### Calculated density and density of states near the Fermi level of crystals of space group Cmm2

The entries in the table are the density and density of states near the Fermi level of 11 crystals of space group Cmm2, computed with PBE in CP2K. As is usual for PBE, the volumes here are likely to be slightly too large, and the densities slightly too low.

```
crystal,density (g/cm³),DOS within 0.2 eV of the Fermi level (states/eV per atom)
TiTaWMo,12.791,1.1
NiWMo2,12.256,0.8
Ta3NbWMo3,13.580,0.7
Mo3Ge2PbC2,7.191,0.7
Ta3Ge2PbC2,9.374,0.6
Hf3Ge2PbC2,8.467,0.6
Zr3Ge2PbC2,5.924,0.6
Cu3AsSe2S2,4.896,0.3
In2B2SbP3,4.794,0.3
Si3Ge2PbC2,5.473,0.3
Si5Sn2Pb,4.627,0.1
```

The density ranges from 4.627 g/cm³ for Si5Sn2Pb to 13.580 g/cm³ for Ta3NbWMo3. If the crystals are compared in pairs, the one with the higher density of states near the Fermi level mostly has the higher density too. Mo3Ge2PbC2 and Ta3Ge2PbC2 go against this trend. Mo3Ge2PbC2 has the higher density of states near the Fermi level of the two (0.7 states/eV per atom against 0.6 states/eV per atom), yet its density, 7.191 g/cm³, is lower than that of Ta3Ge2PbC2, 9.374 g/cm³. If we separate the 3 crystals that contain tungsten from the others, their mean density is 12.876 g/cm³ against 6.343 g/cm³.